### Calculated distance to the site's neighbours, change in volume per atom and substitution energy of point defects in crystals that contain molybdenum

For 9 point defects in crystals that contain molybdenum we calculated the distance to the site's neighbours, change in volume per atom and substitution energy with PET-MAD-S 1.6, running UPET, and the results are summarised below.

| crystal | crystal structure | defect | mean distance to neighbours (Å) | change in volume (%) | substitution energy (eV) |
|---|---|---|---|---|---|
| ZrMo2 | cubic Laves | Ti-doped, cell of 24 atoms | 3.1513 | −1.3 | 0.3 |
| WMo2 | CdI2 type | Hf-doped, cell of 27 atoms | 2.7954 | 0.6 | −0.4 |
| Al8Mo3 | C2/m | Ge-doped, cell of 33 atoms | 2.7639 | −0.2 | 0.6 |
| W4Mo | R-3m | Ti-doped, cell of 35 atoms | 2.7539 | 0.1 | −0.7 |
| TiMoSi4 | F222 | Nb-doped, cell of 36 atoms | 2.6692 | 0.9 | −0.4 |
| MoP | WC type | Hf-doped, cell of 36 atoms | 2.5112 | 1.0 | −0.9 |
| WMo3N4 | P-6m2 | B-doped, cell of 32 atoms | 2.1908 | 0.9 | 0.3 |
| Re3MoO12 | Pmmm | Nb-doped, cell of 32 atoms | 1.9498 | 1.7 | −3.1 |
| WMoO6 | P4mm | Ta-doped, cell of 32 atoms | 1.9245 | 0.5 | −1.9 |

In most cases a crystal with a larger distance to the site's neighbours also has a higher substitution energy. Not every pair fits. Ti-doped W4Mo has a distance to the site's neighbours of 2.7539 Å and B-doped WMo3N4 one of 2.1908 Å, yet the substitution energy of Ti-doped W4Mo (−0.7 eV) is lower than that of B-doped WMo3N4 (0.3 eV). At the top end, Ti-doped ZrMo2 reaches a distance to the site's neighbours of 3.1513 Å, and at the bottom end Ta-doped WMoO6 has 1.9245 Å. Each defect is neutral, and its energy assumes atoms are exchanged with the pure elements.